The table below lists the defect formation energy and maximum shift of a host atom of 9 point defects in crystals that contain tellurium, all calculated with MACE-MPA-0+D3(BJ) in MACE 0.3.16.

```
crystal      crystal structure                                              defect  defect formation energy (eV)  max. shift of a host atom (Å)
Mo4TeSe7                  P3m1          Se vacancy (site 3 of 7), cell of 35 atoms                          2.92                           0.07
Sb4Te5Se                    Pm   Se-on-Te antisite (site 5 of 5), cell of 30 atoms                         -0.21                           0.12
Mo4TeSe3S4                P3m1          Se vacancy (site 1 of 3), cell of 35 atoms                          2.70                           0.13
Mo2Te2SeS                 P3m1                  Te-on-S antisite, cell of 24 atoms                          0.87                           0.13
BiSb3Te6                    Pm   Sb-on-Te antisite (site 4 of 6), cell of 30 atoms                          0.51                           0.13
GaInTe2                  P-6m2  In-on-Te antisite (next to 3 Ga), cell of 32 atoms                          1.52                           0.16
CdTe               zinc blende                        Cd vacancy, cell of 31 atoms                          1.23                           0.30
BiTe                     P-3m1                    C interstitial, cell of 37 atoms                          3.80                           0.65
Cd2Hg2TeSe3                 Pm                        Te vacancy, cell of 31 atoms                          1.21                           1.04
```

Of all the entries, the Te vacancy in Cd2Hg2TeSe3 has the largest maximum shift of a host atom, at 1.04 Å, and the Se vacancy in Mo4TeSe7 has the smallest, at 0.07 Å. In this table, the defect formation energy and the maximum shift of a host atom show no clear relation to each other.

For the 3 entries that contain molybdenum, the mean maximum shift of a host atom comes to 0.11 Å. For all other entries it is 0.40 Å. For the Cd vacancy in CdTe the defect formation energy is 1.23 eV and the maximum shift of a host atom is 0.30 Å. For the Te vacancy in Cd2Hg2TeSe3 the defect formation energy is almost the same, 1.21 eV, but the maximum shift of a host atom is 1.04 Å. All defects here are neutral. Their energies refer to atoms exchanged with the pure elements.